The table below covers 9 elemental crystals. For each one it gives the elastic constant C12, longitudinal speed of sound and Poisson's ratio as I computed them with MACE-MPA-0 in MACE 0.3.16.

| crystal | structure | C12 (GPa) | longitudinal speed of sound (km/s) | Poisson's ratio |
|---|---|---|---|---|
| Si | diamond | 65.86 | 8.2 | 0.26 |
| Al | P6_3/mmc | 65.59 | 6.5 | 0.36 |
| Ir | fcc | 317.53 | 5.8 | 0.28 |
| Sc | fcc | 41.01 | 5.3 | 0.27 |
| Ge | P6_3/mmc | 49.76 | 5.2 | 0.25 |
| Pd | fcc | 125.45 | 4.2 | 0.35 |
| Pt | fcc | 228.85 | 3.9 | 0.41 |
| Hf | fcc | 98.57 | 3.4 | 0.37 |
| Au | fcc | 127.24 | 3.0 | 0.43 |

Crystals with a higher Poisson's ratio mostly have a lower longitudinal speed of sound, though not in every case. I'd point to Al and Ge as one exception. The Poisson's ratio is 0.36 for Al and 0.25 for Ge, while the longitudinal speed of sound is 6.5 km/s for Al and 5.2 km/s for Ge, so the longitudinal speed of sound of Al is higher despite its higher Poisson's ratio. The Poisson's ratio ranges from 0.25 for Ge up to 0.43 for Au.